## Results for crystals that contain nickel: band gap on the k-point mesh, maximum atomic spin moment and volume per atom

PBE+U calculations in VASP gave the band gap on the k-point mesh, maximum atomic spin moment and volume per atom listed here for 11 crystals that contain nickel. Zero stands for any gap under 0.1 eV. The mean atomic mass needed no calculation beyond the formula.

```
crystal     structure  mean atomic mass (u)  gap on the k-point mesh (eV)  max. spin moment of an atom (μB)  volume per atom (Å³)
Rb4NiO3           P-1                  56.1                           1.4                              1.61                 23.54
Ba2NiGe2O7   P2_12_12                  49.2                           3.0                              1.80                 16.73
HfNiAgF7         Cmcm                  47.8                           3.2                              1.86                 14.04
Rb4Mn2NiO6       C2/m                  46.6                           1.8                              3.78                 19.86
Cs2KNi2F7      I4/mmm                  46.3                           5.6                              1.83                 16.73
Ni2Sn3O8           C2                  46.3                           0.6                              1.77                 12.48
SrFeNiO4           Cm                  38.0                           2.0                              4.14                 14.46
K2CoNiO3         C2/c                  34.8                           1.8                              2.63                 15.18
V8Mn3NiO16         Cm                  31.7                           1.6                              4.57                 11.56
CaVNiO4          Pmmn                  30.5                           1.7                              1.75                 12.23
MgNi3Si2O8      P-3m1                  27.5                           3.8                              1.77                 10.59
```

In most pairs of crystals, the one with the higher mean atomic mass also had the larger volume per atom. HfNiAgF7 and Cs2KNi2F7 did not fit the tendency. HfNiAgF7 had the higher mean atomic mass, 47.8 u against 46.3 u, and still the smaller volume per atom, 14.04 Å³ against 16.73 Å³. Ni2Sn3O8 and K2CoNiO3 were a further exception: Ni2Sn3O8 had the higher mean atomic mass (46.3 u against 34.8 u), yet its volume per atom was smaller than that of K2CoNiO3 (12.48 Å³ against 15.18 Å³). At the top of the range in volume per atom stood Rb4NiO3 with 23.54 Å³, and at the bottom MgNi3Si2O8 with 10.59 Å³. Rb4Mn2NiO6 and Ni2Sn3O8 had nearly the same mean atomic mass (46.6 u and 46.3 u) but clearly different volume per atom: 19.86 Å³ against 12.48 Å³.